## Computed formation energy, Young's modulus and Debye temperature across crystals of two elements

Listed here are 7 crystals of two elements with their formation energy, Young's modulus and Debye temperature, each obtained from a BLYP calculation in VASP 6.6.1.

```
crystal,structure,formation energy (eV/atom),Young's modulus (GPa),elastic Debye temperature (K)
LaB6,Pm-3m,-0.563,300,783.0
MoB2,P6/mmm,-0.159,377,724.5
YB6,Pm-3m,-0.429,201,711.5
TiAl,P4/mmm,-0.411,150,518.1
WB2,P6/mmm,0.055,340,516.0
YSe,rock salt,-1.762,71,251.1
YSe,zinc blende,-1.499,26,156.3
```

Ranked by Debye temperature, LaB6 stands at the top with 783.0 K and YSe (zinc blende) at the bottom with 156.3 K. As a rule, a higher Debye temperature goes along with a higher Young's modulus in this table.

Against this trend, YB6 has a higher Debye temperature than WB2 (711.5 K and 516.0 K), but its Young's modulus of 201 GPa is lower than the 340 GPa of WB2. The Debye temperature of TiAl (518.1 K) is close to that of WB2 (516.0 K), but the Young's modulus is not: 150 GPa compared with 340 GPa. For the rest of the table the mean Debye temperature is 308.5 K, whereas the 4 crystals that contain boron average 683.8 K.